### Minimum direct gaps for crystals that contain nitrogen

I calculated the minimum direct gaps for 6 crystals that contain nitrogen with SCAN, using VASP, and list the results below. The crystal structures were relaxed beforehand with r2SCAN+D3(BJ). The mean atomic mass column comes from the formula alone, not from the calculations.

```
crystal       structure  minimum direct gap (eV)  mean atomic mass (u)
GaB5N6            P-62m                      4.4                  17.3
H6C6Br3N         P2_1/m                      3.7                  20.7
AlB3PN3            Pmm2                      1.9                  16.6
GaB3PN3            Pmm2                      1.8                  21.9
ZrHf2TiBr4N4       Fmm2                      1.7                  72.6
InB3PN3            Pmm2                      0.4                  27.5
```

I see a general tendency for the mean atomic mass to decrease as the minimum direct gap increases. GaB5N6 goes against this. Its minimum direct gap is larger than that of AlB3PN3 (4.4 eV against 1.9 eV), yet its mean atomic mass is higher (17.3 u against 16.6 u). Of all entries, GaB5N6 shows the largest minimum direct gap (4.4 eV) and InB3PN3 the smallest (0.4 eV). Down the group, the minimum direct gap drops steadily: AlB3PN3 1.9 eV, GaB3PN3 1.8 eV, InB3PN3 0.4 eV. Taking only the 3 crystals that contain phosphorus, the mean minimum direct gap is 1.4 eV, compared with 3.3 eV for all other entries. Calculations of this kind do not show whether all of these crystals can be made, and some of them exist only on paper.